Values of volume per atom and density for a set of crystals that contain tellurium

The following table contains the volume per atom and density of 12 crystals that contain tellurium. These values were obtained by calculation with PBE+D3(BJ), run in VASP. The mean atomic mass is not a calculated result. It follows directly from the formula.

| crystal | mean atomic mass (u) | volume per atom (Å³) | density (g/cm³) |
|---|---|---|---|
| Sc2Sb2Te3Se3 (Pm) | 95 | 25.4 | 6.24 |
| Ta2Mo2Te3Se5 (P3m1) | 111 | 22.0 | 8.39 |
| Te2Se (C2) | 111 | 29.0 | 6.38 |
| In3Sb3Te8Se (Cm) | 121 | 30.3 | 6.61 |
| GeSn3Te8 (P2/m) | 121 | 29.5 | 6.80 |
| Sb2Te (P-3m1) | 124 | 30.7 | 6.69 |
| WMoTe4 (Pm) | 132 | 24.5 | 8.94 |
| Bi5SbTe5Se4 (Cm) | 141 | 30.9 | 7.59 |
| InBi2SbTe6 (R3m) | 142 | 32.2 | 7.33 |
| Bi8TeSe5 (P2/m) | 157 | 30.5 | 8.54 |
| Bi4TeSe2 (C2/m) | 160 | 31.1 | 8.55 |
| BiTe (zinc blende) | 168 | 45.2 | 6.18 |

There is a trend here. As the mean atomic mass goes up, the volume per atom tends to go up too. Expect some exceptions. The trend does not hold for every pair. Compare WMoTe4 with In3Sb3Te8Se. The mean atomic mass of WMoTe4 is 132 u, that of In3Sb3Te8Se is 121 u. But the volume per atom of WMoTe4 is smaller, at 24.5 Å³ against 30.3 Å³. Now group the crystals. Take the 5 that contain bismuth. Their volume per atom averages 34.0 Å³. For the rest, the average is 27.3 Å³.